### Point defects in crystals that contain barium: calculated change in volume per atom and gap between filled and empty levels

The table lists the change in volume per atom and gap between filled and empty levels of 13 point defects in crystals that contain barium, calculated with PBEsol in the unnamed code.

| crystal | crystal structure | defect | change in volume (%) | gap between filled and empty levels (eV) |
|---|---|---|---|---|
| BaLaAlS4 | P2_1/m | Sc-doped, cell of 28 atoms | -1.536 | 1.580 |
| Ba3ZnN2O | P4/mmm | P-doped, cell of 28 atoms | 3.928 | 0.632 |
| Ba2CaWO6 | I4/m | K-doped, cell of 30 atoms | 0.292 | 0.000 |
| BaNi2As2O8 | R-3 | In-doped, cell of 52 atoms | 1.742 | 0.000 |
| BaLiAgGeSe4 | I-4 | In-doped, cell of 32 atoms | 0.634 | 0.000 |
| BaSrIClF2 | Pm | 25% Te | 3.217 | 0.349 |
| BaSi2 | Pnma | Zn-doped, cell of 48 atoms | -0.241 | 0.577 |
| BaScIO2 | Cmcm | S-doped, cell of 30 atoms | -1.374 | 0.110 |
| BaNiO3 | P6_3mc | Pd-doped, cell of 30 atoms | 2.298 | 1.087 |
| Ba3Nb2O8 | R-3m | Ta-doped, cell of 26 atoms | 0.094 | 4.546 |
| BaSnO3 | cubic perovskite | 4.17% S | 3.216 | 0.259 |
| BaAl2Se2S2 | Cccm | P-doped, cell of 28 atoms | 0.148 | 0.141 |
| BaWO4 | I4_1/a | P-doped, cell of 24 atoms | 4.404 | 0.428 |

The table shows no clear relation between the change in volume per atom and the gap between filled and empty levels.